## Young's modulus, transverse speed of sound, bulk modulus and elastic constant C13 of crystals of space group R-3m from calculation

For 13 crystals of space group R-3m, the following table gives the Young's modulus, transverse speed of sound, bulk modulus and elastic constant C13. These values come from calculations with r2SCAN, carried out in VASP.

```
crystal,Young's modulus (GPa),transverse speed of sound (km/s),bulk modulus (GPa),C13 (GPa)
LaTlSe2,52,1.8,38.74,26.68
SiGe,153,4.0,85.31,33.96
BaGeF6,74,2.4,61.25,29.31
InCuO2,104,2.4,133.01,110.47
ScTlSe2,71,2.1,48.18,30.18
AuPt,130,1.5,211.42,168.98
ScInN2,291,4.2,199.14,99.16
YTlSe2,64,2.0,43.42,27.87
CoPtO2,303,3.2,265.27,158.68
SiC,412,7.6,204.28,42.12
MgSn3C4N8,66,2.5,72.24,60.36
Cs4TeS,11,1.1,12.76,10.45
AlCuO2,232,4.2,190.21,90.57
```

The bulk modulus ranges from 12.76 GPa for Cs4TeS up to 265.27 GPa for CoPtO2, so these two crystals mark the lowest and the highest bulk modulus in the table. A general trend links the two properties, in that a higher bulk modulus usually comes with a higher Young's modulus. Compare AuPt with ScInN2: AuPt has the higher bulk modulus, 211.42 GPa against 199.14 GPa, while its Young's modulus of 130 GPa is lower than the 291 GPa of ScInN2. Among the crystals in the table, 3 contain selenium. Their mean bulk modulus is 43.45 GPa, whereas the mean for the others is 143.49 GPa.